# Calculated maximum atomic spin moments of crystals that contain oxygen

Using HSE06 as implemented in the unnamed code, the maximum atomic spin moments of 8 crystals that contain oxygen were calculated. The results are shown below. Structural relaxation had been done earlier, with PBE. The mean atomic mass is taken from the formula of each crystal, not from the calculations.

| crystal | structure | max. spin moment of an atom (μB) | mean atomic mass (u) |
|---|---|---|---|
| VO2 | fluorite | 1.046 | 27.6 |
| AlInCuO4 | R3m | 0.792 | 38.5 |
| La2AlFeO6 | R-3 | 4.052 | 45.7 |
| LaMnO3 | R-3c | 3.535 | 48.4 |
| BaCaRuO4 | I4mm | 1.133 | 48.9 |
| TaVO4 | Cmmm | 1.552 | 49.3 |
| MnIn2O4 | spinel | 4.154 | 49.8 |
| HfTi2PbO6 | R32 | 0.637 | 57.7 |

The maximum atomic spin moment is largest for MnIn2O4 and smallest for HfTi2PbO6, with values of 4.154 μB and 0.637 μB. No clear connection between the maximum atomic spin moment and the mean atomic mass can be seen among these crystals.